Crystals that contain tin: calculated density, band gap and volume per atom

Here we give the density, band gap and volume per atom for 6 crystals that contain tin. These are calculated values, obtained with LDA+SOC in VASP. Keep in mind that the mean atomic mass is taken from the formula and is not an output of the calculations.

| crystal | structure | mean atomic mass (u) | density (g/cm³) | band gap (eV) | volume per atom (Å³) |
|---|---|---|---|---|---|
| SnTe | R3m | 123 | 6.70 | 0.203 | 30.5 |
| CuSn2 | fluorite | 100 | 7.85 | 0.000 | 21.2 |
| AuSn2 | R-3m | 145 | 10.03 | 0.000 | 24.0 |
| SnS | rock salt | 75 | 5.42 | 0.213 | 23.1 |
| SiSn | P6_3mc | 73 | 4.57 | 0.228 | 26.7 |
| MgSnBi2 | R3m | 140 | 6.48 | 0.000 | 35.9 |

Crystals with a larger band gap tend to have a lower mean atomic mass, though not without exceptions. Compare SnTe and CuSn2. The band gap of SnTe (0.203 eV) is larger than that of CuSn2 (0.000 eV), but the mean atomic mass of SnTe (123 u) is higher than that of CuSn2 (100 u).